### Films with (11-20) faces: ionisation energy, electron affinity and minimum direct gap

With HSE06 in VASP 6.6.1, we calculate the ionisation energy, electron affinity and minimum direct gap of 14 films with (11-20) faces and list them below. Before these calculations, we relax the crystal structures with PBEsol.

```
crystal            crystal structure                     film  ionisation energy (eV)  electron affinity (eV)  minimum direct gap (eV)
YAlN2(11-20)                    R-3m                    8.0 Å                     3.7                   1.807                     1.90
NaLi5P2(11-20)                  P3m1                    4.3 Å                     3.2                   1.993                     1.20
Si(11-20)                   P6_3/mmc          3.8 Å, H-capped                     6.1                   2.245                     4.01
Sc2AlCu3O6(11-20)                  –  10 Å, Al at the surface                     6.0                   2.376                     3.62
KHgSb(11-20)                P6_3/mmc                    9.6 Å                     4.3                   2.905                     1.42
SrCaAl4Si4(11-20)                  –   8 Å, Sr at the surface                     3.6                   2.940                     1.06
SiGe3(11-20)                    P3m1         11.9 Å, H-capped                     4.8                   3.245                     1.80
GaInAs2(11-20)                  P3m1                    8.3 Å                     5.5                   3.562                     1.93
AlH3(11-20)                     R-3c                    6.6 Å                     7.0                   3.609                     3.89
ZnCdSeS(11-20)                   R3m                    8.1 Å                     6.5                   3.637                     2.85
AlGaInAs3(11-20)                P3m1                    8.2 Å                     5.5                   3.781                     1.99
In2AsP(11-20)                    R3m                   10.6 Å                     5.4                   3.862                     1.60
Al2AsP(11-20)                    R3m                   13.8 Å                     5.9                   4.389                     1.95
Al2GaP3(11-20)                  P3m1                    5.8 Å                     6.1                   4.951                     1.26
```

We find the largest minimum direct gap for Si(11-20), at 4.01 eV, and the smallest minimum direct gap for SrCaAl4Si4(11-20), at 1.06 eV. Crystals with a larger minimum direct gap mostly have a higher ionisation energy as well. Compare YAlN2(11-20) and Al2GaP3(11-20). The minimum direct gap of YAlN2(11-20) is larger, 1.90 eV against 1.26 eV, but its ionisation energy is lower: 3.7 eV against 6.1 eV.